**Mean nearest-neighbour distance, energy above the bulk, minimum direct gap and electron affinity across sheets that contain niobium**

I ran 6 sheets that contain niobium through the unnamed code at the PBE+D3(BJ) level. The table gives their mean nearest-neighbour distance, energy above the bulk, minimum direct gap and electron affinity.

```json
[
  {"crystal": "Nb2O5", "form": "2 layers", "mean nearest-neighbour distance (Å)": 1.8405, "energy above the bulk (J/m²)": 0.55, "minimum direct gap (eV)": 2.85, "electron affinity (eV)": 6.5},
  {"crystal": "NbI2O", "form": "3 layers", "mean nearest-neighbour distance (Å)": 2.3444, "energy above the bulk (J/m²)": 0.30, "minimum direct gap (eV)": 0.77, "electron affinity (eV)": 4.4},
  {"crystal": "NbReMoS6", "form": "single layer", "mean nearest-neighbour distance (Å)": 2.4015, "energy above the bulk (J/m²)": 0.53, "minimum direct gap (eV)": 1.32, "electron affinity (eV)": 4.4},
  {"crystal": "NaNbCl6", "form": "single layer", "mean nearest-neighbour distance (Å)": 2.4170, "energy above the bulk (J/m²)": 0.22, "minimum direct gap (eV)": 2.31, "electron affinity (eV)": 5.3},
  {"crystal": "Nb2SeS3Br4", "form": "single layer", "mean nearest-neighbour distance (Å)": 2.4299, "energy above the bulk (J/m²)": 0.28, "minimum direct gap (eV)": 1.39, "electron affinity (eV)": 4.2},
  {"crystal": "NaLiNb2Br12", "form": "single layer", "mean nearest-neighbour distance (Å)": 2.5518, "energy above the bulk (J/m²)": 0.27, "minimum direct gap (eV)": 1.49, "electron affinity (eV)": 5.2}
]
```

The highest energy above the bulk in the table belongs to Nb2O5 (0.55 J/m²). The lowest belongs to NaNbCl6 (0.22 J/m²). Energy above the bulk and mean nearest-neighbour distance tend to go opposite ways. Where the energy above the bulk is higher, the mean nearest-neighbour distance is usually smaller. It doesn't hold for every pair. NbReMoS6 has an energy above the bulk of 0.53 J/m² and NbI2O one of 0.30 J/m². Still, the mean nearest-neighbour distance of NbReMoS6 (2.4015 Å) is larger than that of NbI2O (2.3444 Å).